Crystals of space group I4_1/a: lattice parameter c, minimum direct gap and mean nearest-neighbour distance

We calculated the lattice parameter c, minimum direct gap and mean nearest-neighbour distance of 8 crystals of space group I4_1/a. The method was PBE, and the program was CP2K 2026.2.

```
crystal	c (Å)	minimum direct gap (eV)	mean nearest-neighbour distance (Å)
CaWO4	11.57	4.18	1.9087
SrWO4	12.21	4.52	1.9316
ZrHfS4	12.93	1.22	2.4897
BiVO4	11.85	2.20	1.8631
TaBiO4	11.56	3.64	1.9734
HfSiO4	10.52	5.11	1.7435
LaNbO4	11.80	4.14	1.9854
ZrHfSe4	13.61	0.71	2.6311
```

Of all crystals listed, ZrHfSe4 has the largest lattice parameter c (13.61 Å). HfSiO4 has the smallest lattice parameter c (10.52 Å). There is an inverse tendency between minimum direct gap and lattice parameter c. Crystals with a larger minimum direct gap mostly show a smaller lattice parameter c. Compare SrWO4 with TaBiO4. The minimum direct gap is 4.52 eV for SrWO4 and 3.64 eV for TaBiO4. The lattice parameter c, however, is 12.21 Å for SrWO4 and 11.56 Å for TaBiO4, so that of SrWO4 is larger.